**Crystals of three elements: Young's modulus, density and formation energy**

Here 14 crystals of three elements are set side by side by their Young's modulus, density and formation energy. Every value was computed with SevenNet-0 using SevenNet 0.13.0.

| crystal | Young's modulus (GPa) | density (g/cm³) | formation energy (eV/atom) |
|---|---|---|---|
| TiTa5C6 (C2/m) | 337 | 12.78 | −0.7105 |
| Zr3HfN4 (P4/mmm) | 266 | 8.68 | −1.7280 |
| ScAlO3 (Imma) | 229 | 4.07 | −3.2345 |
| V3CdN (Pm-3m) | 170 | 7.31 | −0.4528 |
| YbPdPt4 (Cmmm) | 138 | 16.04 | −0.5697 |
| Mg2Zn3O5 (Imm2) | 111 | 4.36 | −1.9395 |
| Hf3Pt2Si3 (Cmcm) | 101 | 12.38 | −1.0047 |
| YRuBi (half-Heusler) | 70 | 9.08 | −0.4541 |
| MgCoAu (Amm2) | 68 | 9.88 | −0.1006 |
| MgCd4O5 (Cm) | 64 | 5.75 | −1.3458 |
| AlW2Mo3 (Pm) | 61 | 11.88 | −0.0729 |
| Zr4AlPb (P-6m2) | 47 | 7.48 | −0.2545 |
| PdRuSn8 (I-4c2) | 30 | 7.96 | −0.1997 |
| NiPd2Sb4 (Cm) | 20 | 8.47 | −0.3311 |

Of all the crystals listed, TiTa5C6 has the highest Young's modulus, namely 337 GPa, and NiPd2Sb4 the lowest, namely 20 GPa. Broadly speaking, a higher Young's modulus goes hand in hand with a lower formation energy in this table. V3CdN and MgCd4O5 go against the tendency: V3CdN has the higher Young's modulus of the two (170 GPa against 64 GPa), while its formation energy is higher (−0.4528 eV/atom against −1.3458 eV/atom).